Calculations with r2SCAN in the unnamed plane-wave code supply the defect formation energy, outward shift of the neighbours and maximum shift of a host atom of 17 tungsten vacancies, which the following table sets side by side.

\begin{tabular}{lrrrrr}
\hline
crystal & crystal structure & defect & defect formation energy (eV) & mean outward shift of neighbours (Å) & max. shift of a host atom (Å) \\
\hline
WSnO4 & I4\_1md & W vacancy, cell of 23 atoms & 0.7 & 0.3 & 0.5 \\
W5Mo2C7 & Cm & W vacancy (site 4 of 5), cell of 41 atoms & 5.8 & 0.1 & 0.2 \\
NbW2Mo2C5 & P3m1 & W vacancy (site 2 of 2), cell of 39 atoms & 5.9 & 0.1 & 0.1 \\
TaW2Mo2C5 & P3m1 & W vacancy (site 1 of 2), cell of 39 atoms & 6.0 & 0.1 & 0.1 \\
TaWN2 & P-6m2 & W vacancy, cell of 35 atoms & -2.7 & 0.1 & 0.1 \\
Hf3W3C5 & Cm & W vacancy (site 2 of 2), cell of 32 atoms & 2.9 & 0.0 & 0.1 \\
HfNbW2C3 & R3m & W vacancy (6-fold site), cell of 27 atoms & 2.7 & 0.0 & 0.1 \\
Zr2W2C3 & R3m & W vacancy (site 1 of 2), cell of 27 atoms & 3.3 & 0.0 & 0.3 \\
WTeSe & – & W vacancy, sheet, cell of 35 atoms & 4.1 & 0.0 & 0.1 \\
Ni3W2Si & P6\_3/mmc & W vacancy, cell of 35 atoms & 3.1 & 0.0 & 0.1 \\
NbW3 & P4/mmm & W vacancy (next to 8 W), cell of 31 atoms & 5.0 & 0.0 & 0.0 \\
W4Si7Ge & Amm2 & W vacancy (next to 3 Ge and 7 Si), cell of 35 atoms & 2.7 & 0.0 & 0.2 \\
W2B & I4/mcm & W vacancy, −2\% biaxial strain in the (001) plane, cell of 23 atoms & 2.1 & 0.0 & 0.1 \\
TaW2Si6 & C2/m & W vacancy, cell of 26 atoms & 3.8 & -0.1 & 0.1 \\
WB & I4\_1/amd & W vacancy, cell of 31 atoms & 1.4 & -0.1 & 0.1 \\
Ta4Ru3W & I4/mmm & W vacancy, cell of 31 atoms & 1.7 & -0.1 & 0.1 \\
WO3 & P6/mmm & W vacancy, cell of 23 atoms & 17.3 & -0.2 & 0.7 \\
\hline
\end{tabular}

The highest defect formation energy belongs to the W vacancy in WO3 (17.3 eV) and the lowest to the W vacancy in TaWN2 (-2.7 eV). Knowing the maximum shift of a host atom of a crystal here tells us little about its defect formation energy.